## Formation energy, maximum zone-centre phonon frequency without LO shift and minimum optical phonon frequency of crystals that contain indium

For 12 crystals that contain indium, formation energy, maximum zone-centre phonon frequency without LO shift and minimum optical phonon frequency were calculated with MACE-MPA-0 using MACE 0.3.16 and are tabulated below.

| crystal | structure | formation energy (eV/atom) | max. phonon at Γ, no LO shift (cm⁻¹) | min. optical phonon at Γ (cm⁻¹) |
|---|---|---|---|---|
| InAu9SnSb | P4mm | -0.03 | 114 | 12.91 |
| InCd2C | Cmcm | 0.84 | 449 | -25.97 |
| GaInCdTe4 | P222 | -0.41 | 182 | 40.13 |
| In5BN6 | Pmm2 | 0.07 | 936 | -512.56 |
| InGe2Sb3Se8 | C222 | -0.20 | 169 | -93.66 |
| InHgSnO4 | Pmc2_1 | -1.25 | 574 | -44.23 |
| Ga2In2Te3Se | Pmm2 | -0.31 | 119 | -90.05 |
| Li4ZnIn2Co | R3m | -0.15 | 370 | 68.31 |
| GaIn2TlTe6 | P-6m2 | -0.05 | 161 | -85.52 |
| GaIn2Sb3 | P-3m1 | 0.02 | 102 | 47.71 |
| InCuPt | half-Heusler | -0.13 | 193 | 101.22 |
| InCu3O2 | P2 | -0.52 | 620 | 27.48 |

The formation energy is highest for InCd2C (0.84 eV/atom) and lowest for InHgSnO4 (-1.25 eV/atom). These entries show no clear dependence of the formation energy on the maximum zone-centre phonon frequency without LO shift. Negative frequencies in this table denote imaginary frequencies. They indicate that the structure is not stable in this form.